# Elastic constant C11 and Grüneisen parameter for a set of crystals that contain nitrogen

Calculations with PET-OMAD-S, carried out in UPET 0.3.1, give the elastic constant C11 and Grüneisen parameter of the 13 crystals that contain nitrogen listed below.

| crystal | structure | C11 (GPa) | Grüneisen parameter at 300 K |
|---|---|---|---|
| ScAlN2 | R3m | 271.5 | 0.79 |
| Sc2AlN3 | P-3m1 | 435.6 | 1.65 |
| NbN | NiAs type | 504.8 | 1.72 |
| Al2GaN3 | P-3m1 | 554.3 | 1.68 |
| GaAlN2 | P-4m2 | 362.6 | 0.79 |
| ZrHf3N4 | P4/mmm | 451.8 | 1.49 |
| Ta2VN3 | P-6m2 | 578.5 | 1.70 |
| TiAlN2 | I-42d | 260.2 | 0.73 |
| GaAlN2 | I-42d | 271.7 | 0.78 |
| Al4P3N | P-43m | 149.0 | 0.45 |
| Zr2HfCN2 | I4/mmm | 429.1 | 1.55 |
| GaInN2 | I-42d | 214.7 | 0.81 |
| HfN | rock salt | 582.5 | 1.50 |

On the whole, a higher elastic constant C11 goes with a larger Grüneisen parameter in this table. For GaAlN2 (I-42d) and GaInN2 the tendency does not hold. With 271.7 GPa, the elastic constant C11 of GaAlN2 (I-42d) is higher than the 214.7 GPa of GaInN2, yet its Grüneisen parameter, 0.78, is smaller than 0.81.

With 1.72, NbN shows the largest Grüneisen parameter of the set, whereas Al4P3N, at 0.45, shows the smallest Grüneisen parameter. Averaged over the 7 crystals that contain aluminium, the Grüneisen parameter is 0.98. For the remaining crystals the mean is 1.46.